## Films that contain vanadium: maximum atomic spin moment, mean nearest-neighbour distance, work function and density of states near the Fermi level

This table lists the maximum atomic spin moment, mean nearest-neighbour distance, work function and density of states near the Fermi level of 8 films that contain vanadium. The values were calculated with PBE in the unnamed plane-wave code.

```
crystal	crystal structure	film	max. spin moment of an atom (μB)	mean nearest-neighbour distance (Å)	work function (eV)	DOS within 0.2 eV of the Fermi level (states/eV per atom)
VCrPt4(100)	C2/m	4.2 Å	3.2	2.658	5.4	1.42
VFeB2(010)	Amm2	9.0 Å	1.8	1.952	4.4	0.64
Hf3V3Se4O8(110)	–	7 Å, Se at the surface	1.5	2.045	5.4	0.40
ZrVW2Si4(010)	–	10 Å, V at the surface	1.2	2.484	4.2	0.94
VO2(001)	C2/m	18.5 Å	1.0	1.810	4.7	0.43
VW2MoSi8(100)	–	9 Å, V at the surface	0.8	2.545	4.2	0.62
TiVO4(100)	I-4m2	7.5 Å	0.8	1.830	4.6	0.35
LiLaVO4(100)	P4/nmm	7.6 Å	0.7	2.005	2.8	0.31
```

VCrPt4(100) has a maximum atomic spin moment of 3.2 μB. This is the largest maximum atomic spin moment in the table. LiLaVO4(100) has the smallest maximum atomic spin moment, at 0.7 μB. Crystals with a higher density of states near the Fermi level tend to have a larger maximum atomic spin moment as well. This is a general trend and not a strict rule. Comparing VW2MoSi8(100) and Hf3V3Se4O8(110) shows an exception. The density of states near the Fermi level is higher for VW2MoSi8(100) (0.62 states/eV per atom) than for Hf3V3Se4O8(110) (0.40 states/eV per atom). The maximum atomic spin moment, however, is smaller for VW2MoSi8(100) (0.8 μB) than for Hf3V3Se4O8(110) (1.5 μB). The 4 crystals that contain oxygen have a mean maximum atomic spin moment of 1.0 μB. The other crystals have a mean maximum atomic spin moment of 1.8 μB.